Using the unnamed code at the PBE+D3(BJ) level, we obtain the bulk modulus, band gap and density of 6 crystals that contain oxygen, listed in the table.

```
crystal	bulk modulus (GPa)	band gap (eV)	density (g/cm³)
In2O3 (Fdd2)	133	0.571	7.4
NiO2 (Fd-3m)	104	1.172	4.9
MgCdH4O4 (C2/m)	51	2.473	3.8
Ta2WMoO11 (R3m)	50	2.764	5.7
Ba2ScNbO6 (Fm-3m)	152	2.777	6.1
Sb2O3 (Fdd2)	10	2.835	4.8
```

The density is highest for In2O3, at 7.4 g/cm³, and lowest for MgCdH4O4, at 3.8 g/cm³. In most cases a higher bulk modulus comes with a higher density. NiO2 departs from this tendency. Its bulk modulus is higher than that of Ta2WMoO11 (104 GPa against 50 GPa), but its density is lower (4.9 g/cm³ against 5.7 g/cm³). Close values of the bulk modulus (51 GPa for MgCdH4O4, 50 GPa for Ta2WMoO11) do not bring close values of the density, which are 3.8 g/cm³ and 5.7 g/cm³.